### Comparing mean nearest-neighbour distance, density and band gap across crystals of four elements

Below are 9 crystals of four elements. Their mean nearest-neighbour distance, density and band gap come from calculations with B3PW91 in VASP 6.6.1. The mean atomic mass is not a calculated result. It follows from the formula.

```
crystal             mean nearest-neighbour distance (Å)  mean atomic mass (u)  density (g/cm³)  band gap (eV)
AlCuHg2Se4 (I-4)                                   2.49                   101              6.6           1.09
HfZnCu2Se4 (I-42m)                                 2.47                    86              6.1           2.28
Cu2ZnSnSe4 (I-42m)                                 2.46                    78              5.5           0.94
ZnCd3Te3S (Amm2)                                   2.66                   102              5.4           1.19
ZnCd3Se3S (Amm2)                                   2.54                    84              5.2           1.81
AlCd2CuSe4 (I-4)                                   2.48                    79              5.2           1.87
ZnAg2SnS4 (I-42m)                                  2.43                    66              4.7           1.69
Cu2ZnSnS4 (I-42m)                                  2.34                    55              4.5           1.53
ScCdSbS (R3m)                                      2.60                    78              4.2           1.51
```

In the table, the density ranges from 4.2 g/cm³ for ScCdSbS to 6.6 g/cm³ for AlCuHg2Se4. So AlCuHg2Se4 has the highest density and ScCdSbS the lowest density. Crystals with a higher mean atomic mass mostly have a higher density as well. This is a trend, not a strict rule. ZnCd3Se3S does not fit the trend when compared with Cu2ZnSnSe4. It has the higher mean atomic mass of the two (84 u and 78 u). However, its density is lower (5.2 g/cm³ and 5.5 g/cm³). The atoms of ZnCd3Se3S are heavier than those of Cu2ZnSnSe4. Still, ZnCd3Se3S has the lower density. This is because each atom takes more space, 26.730 Å³ against 23.555 Å³.